Calculated volume per atom and Debye temperature of crystals of three elements

Calculations with MACE-MPA-0 in MACE 0.3.16 were carried out for 12 crystals of three elements. The resulting volume per atom and Debye temperature are summarized in the table.

| crystal | structure | volume per atom (Å³) | elastic Debye temperature (K) |
|---|---|---|---|
| TaNbSi | Ima2 | 16.23 | 423.7 |
| NbWSi4 | P4/mmm | 14.04 | 620.1 |
| TiMo2N3 | P-6m2 | 9.94 | 729.3 |
| Ge2Sn5C3 | R3m | 21.21 | 169.7 |
| Co8CN | Fm-3m | 10.08 | 552.0 |
| CaLi6Cl8 | Fm-3m | 19.45 | 359.2 |
| Al2CuRu | P4/mmm | 13.41 | 507.9 |
| Ga4Sb3As | P-43m | 28.28 | 243.0 |
| Si2Ge3Sn | Cm | 23.97 | 295.8 |
| Sn9Pb3O16 | C222 | 18.36 | 195.9 |
| Al3SbAs2 | Imm2 | 25.20 | 318.2 |
| CaSnO3 | cubic perovskite | 13.46 | 561.8 |

An inverse relation between Debye temperature and volume per atom is seen: the crystals with a higher Debye temperature mostly show a smaller volume per atom. One deviation is seen for Al3SbAs2 compared with Sn9Pb3O16: the Debye temperature is higher for Al3SbAs2 (318.2 K) than for Sn9Pb3O16 (195.9 K), whereas the volume per atom of Al3SbAs2 (25.20 Å³) is larger than that of Sn9Pb3O16 (18.36 Å³). The highest Debye temperature in the table is found for TiMo2N3 (729.3 K), and the lowest Debye temperature for Ge2Sn5C3 (169.7 K). A mean Debye temperature of 305.8 K is obtained for the 4 crystals that contain tin, and one of 469.2 K for the rest.